Table of Young's modulus and maximum zone-centre phonon frequency without LO shift for crystals of space group Pm

This table holds calculated values of the Young's modulus and maximum zone-centre phonon frequency without LO shift for 8 crystals of space group Pm. The calculations were done in MACE 0.3.16 at the MACE-MPA-0 level.

```
crystal,Young's modulus (GPa),"max. phonon at Γ, no LO shift (cm⁻¹)"
Al4Ga4As5N3,80.5,533.6
NbSi2GeO8,348.2,848.6
BaSrIn2As2,52.5,152.7
TiTa2NbV2C4,288.3,673.2
NiCu3Ag2Sn2,67.2,176.0
Pt2Ir2Si3Ge,213.6,391.4
Zn2BeHgTe4,53.6,423.3
LaGd3O6,98.7,535.2
```

The Young's modulus ranges from 52.5 GPa for BaSrIn2As2 up to 348.2 GPa for NbSi2GeO8. Crystals with a higher maximum zone-centre phonon frequency without LO shift mostly have a higher Young's modulus as well, although this is a tendency rather than a strict rule. Compare Al4Ga4As5N3 with Pt2Ir2Si3Ge. Although the maximum zone-centre phonon frequency without LO shift of Al4Ga4As5N3 (533.6 cm⁻¹) is higher than that of Pt2Ir2Si3Ge (391.4 cm⁻¹), the Young's modulus of Al4Ga4As5N3 (80.5 GPa) is lower than that of Pt2Ir2Si3Ge (213.6 GPa).